Below are heat capacity at 300 K and longitudinal speed of sound of 16 crystals of space group P3m1 that contain tellurium, all computed with PET-OMAD-S in UPET.

```
crystal     isobaric heat capacity at 300 K (J/(K·mol of atoms))  longitudinal speed of sound (km/s)
HgCdTe2                                                    24.58                               2.837
ZnCd2Te2Se                                                 24.33                               3.426
ZnCdTe2                                                    24.30                               3.378
MgCd2Te3                                                   24.15                               3.245
MgCd2Te2Se                                                 24.06                               3.366
Zn2CdTeSe2                                                 24.05                               3.779
MgCdTe2                                                    23.98                               3.343
MgZn2Te3                                                   23.95                               3.654
MgZnTe2                                                    23.78                               3.626
MgZn2TeSe2                                                 23.72                               3.999
Zn2TeS                                                     23.56                               4.272
MgCd2TeS2                                                  23.44                               3.909
Zn2CdTeS2                                                  23.43                               4.207
ZnBeCdTe3                                                  23.40                               3.627
MgZnBeTe3                                                  23.06                               3.861
Mg2TeS                                                     22.97                               4.271
```

The longitudinal speed of sound is highest for Zn2TeS, at 4.272 km/s, and lowest for HgCdTe2, at 2.837 km/s. By and large, the crystals with the higher heat capacity at 300 K are those with the lower longitudinal speed of sound. Compare MgZn2TeSe2 with ZnBeCdTe3. With 23.72 J/(K·mol of atoms), MgZn2TeSe2 has the higher heat capacity at 300 K (against 23.40 J/(K·mol of atoms)), yet its longitudinal speed of sound of 3.999 km/s is higher than the 3.627 km/s of ZnBeCdTe3. Another exception: Zn2TeS has a higher heat capacity at 300 K than MgZnBeTe3 (23.56 J/(K·mol of atoms) against 23.06 J/(K·mol of atoms)) and still a higher longitudinal speed of sound (4.272 km/s against 3.861 km/s). For the 4 crystals that contain sulfur, the mean longitudinal speed of sound comes to 4.165 km/s. The remaining crystals give 3.512 km/s.